Ionisation energy, band gap and electron affinity of sheets that contain tellurium: calculated values

Listed below are 8 sheets that contain tellurium together with their ionisation energy, band gap and electron affinity. These quantities were computed with HSE06, and the calculations were run in VASP. Structural relaxation preceded these calculations and was performed with LDA.

```json
[
  {"crystal": "Bi2Te3", "ionisation energy (eV)": 5.671, "band gap (eV)": 1.49, "electron affinity (eV)": 4.182},
  {"crystal": "CrGeTe3", "ionisation energy (eV)": 5.144, "band gap (eV)": 0.96, "electron affinity (eV)": 4.188},
  {"crystal": "Sc2TeSe2", "ionisation energy (eV)": 5.967, "band gap (eV)": 1.71, "electron affinity (eV)": 4.261},
  {"crystal": "Bi3SbTe6", "ionisation energy (eV)": 5.516, "band gap (eV)": 1.33, "electron affinity (eV)": 4.190},
  {"crystal": "Sb2Te3", "ionisation energy (eV)": 5.044, "band gap (eV)": 1.02, "electron affinity (eV)": 4.021},
  {"crystal": "BiSbTeSe2", "ionisation energy (eV)": 5.865, "band gap (eV)": 1.32, "electron affinity (eV)": 4.542},
  {"crystal": "Bi2TeSe2", "ionisation energy (eV)": 6.260, "band gap (eV)": 1.72, "electron affinity (eV)": 4.537},
  {"crystal": "WMoTe4", "ionisation energy (eV)": 5.113, "band gap (eV)": 1.73, "electron affinity (eV)": 3.384}
]
```

As a rule, though with some deviations, the crystals whose ionisation energy is higher are also those whose electron affinity is larger. Bi2Te3 and CrGeTe3 do not follow the tendency. The ionisation energy is 5.671 eV for Bi2Te3 and 5.144 eV for CrGeTe3, so higher for Bi2Te3, while the electron affinity of Bi2Te3 (4.182 eV) is smaller than that of CrGeTe3 (4.188 eV). The values of the ionisation energy span the interval between 5.044 eV, found for Sb2Te3, and 6.260 eV, found for Bi2TeSe2. Among the crystals in the table, 3 contain selenium. Their mean ionisation energy is 6.031 eV, compared with 5.298 eV for the remainder.